**Formation energy and band gap for crystals of space group Amm2**

Calculated values (r2SCAN+D3(BJ), VASP) of the formation energy and band gap are tabulated for 6 crystals of space group Amm2. Values of mean atomic mass follow directly from the chemical formula.

```
crystal,mean atomic mass (u),formation energy (eV/atom),band gap (eV)
B2SbN,39,0.56,0.0
AgAu2Sn,155,-0.04,0.0
GaBAsN,42,-0.35,1.8
Cs2AgAuO2,100,-0.88,1.6
B6PN5,14,-0.90,0.5
Al3B5N8,15,-1.05,3.1
```

Crystals with a higher formation energy mostly have a smaller band gap. GaBAsN and B6PN5 run against this. GaBAsN has the higher formation energy (-0.35 eV/atom against -0.90 eV/atom), but its band gap, 1.8 eV, is larger than the 0.5 eV of B6PN5.